Computed mean nearest-neighbour distance and longitudinal speed of sound for crystals of three elements

Values for mean nearest-neighbour distance and longitudinal speed of sound of 15 crystals of three elements come from PBEsol calculations run in the unnamed plane-wave code.

| crystal | mean nearest-neighbour distance (Å) | longitudinal speed of sound (km/s) |
|---|---|---|
| SrIn2Ag (P4/mmm) | 3.08 | 3.20 |
| Pb4Te3Se (R3m) | 3.07 | 2.89 |
| Zr4AgAu (P4/mmm) | 2.97 | 4.47 |
| K2Na3Cl5 (I4/mmm) | 2.81 | 4.22 |
| In3Ru2Pb (Pmna) | 2.75 | 4.26 |
| LiTa2Mo (Heusler) | 2.74 | 4.33 |
| TaAl6W (Cmmm) | 2.69 | 6.21 |
| Hg2SeS (P3m1) | 2.57 | 3.09 |
| La3YO6 (Pm) | 2.33 | 5.18 |
| ZrTa3C4 (Pm-3m) | 2.24 | 7.04 |
| Nb2Mo3N5 (P-6m2) | 2.18 | 8.42 |
| HfAlC2 (P-6m2) | 2.14 | 5.88 |
| HfCuN2 (I4_1/amd) | 2.12 | 5.53 |
| MoSiC2 (P6_3mc) | 1.92 | 8.19 |
| BeSO4 (I-4) | 1.50 | 5.58 |

Where the mean nearest-neighbour distance is larger, the longitudinal speed of sound is mostly lower. Compare Zr4AgAu and Hg2SeS: the mean nearest-neighbour distance of Zr4AgAu is larger (2.97 Å against 2.57 Å), while its longitudinal speed of sound is higher (4.47 km/s against 3.09 km/s). The highest longitudinal speed of sound belongs to Nb2Mo3N5 (8.42 km/s) and the lowest to Pb4Te3Se (2.89 km/s).